In the table that follows, 7 crystals of space group P4_2/mnm are listed together with their volume per atom, band gap and density, as calculated with PBEsol in ABINIT.

\begin{tabular}{lrrr}
\hline
crystal & volume per atom (Å³) & band gap (eV) & density (g/cm³) \\
\hline
BeO & 7.119 & 7.16 & 2.917 \\
SiO2 & 7.819 & 5.47 & 4.253 \\
GeO2 & 9.405 & 1.60 & 6.158 \\
TcO2 & 10.393 & 0.00 & 6.918 \\
WO2 & 10.909 & 0.00 & 10.951 \\
HfO2 & 12.334 & 3.96 & 9.446 \\
Ta & 18.067 & 0.00 & 16.631 \\
\hline
\end{tabular}

The largest volume per atom in the table is found for Ta (18.067 Å³), and the smallest volume per atom for BeO (7.119 Å³). The volume per atom and the density are broadly related in the same sense, a larger volume per atom usually going with a higher density. Comparison of HfO2 with WO2 shows a departure from this pattern. The volume per atom of HfO2 is larger (12.334 Å³ compared with 10.909 Å³), whereas its density is lower (9.446 g/cm³ compared with 10.951 g/cm³). Density is given by the mean atomic mass over the volume per atom. If the mass is expressed in u and the volume in Å³, a factor of 1.6605 converts the result to g/cm³.